Each of the 8 crystals that contain tantalum in the table has its degree of spin polarisation near the Fermi level and net spin moment per atom from a calculation with PBEsol, run in the unnamed code.

```
crystal    structure  degree of spin polarisation (%)  net moment per atom (μB)
ErTa         WC type                            68.04                     1.306
K2TaRuO6       Fm-3m                            22.92                     0.136
TaRuO4          Cmmm                            16.53                     0.043
Ta2CoRu       P4/mmm                            10.76                     0.315
Ta2Cr3CN4       Amm2                             0.48                     0.040
TaVO4           Cmmm                            88.84                     0.325
TaFeRu2      Heusler                            20.09                     1.139
TiTaCN         P-6m2                             0.64                     0.038
```

- ErTa has the largest net spin moment per atom in the table, 1.306 μB, and TiTaCN has the smallest, at 0.038 μB.
- Crystals with a larger net spin moment per atom mostly have a higher degree of spin polarisation near the Fermi level as well.
- The tendency does not hold for ErTa and TaVO4. The net spin moment per atom of ErTa is larger (1.306 μB against 0.325 μB), but its degree of spin polarisation near the Fermi level is lower (68.04 % against 88.84 %).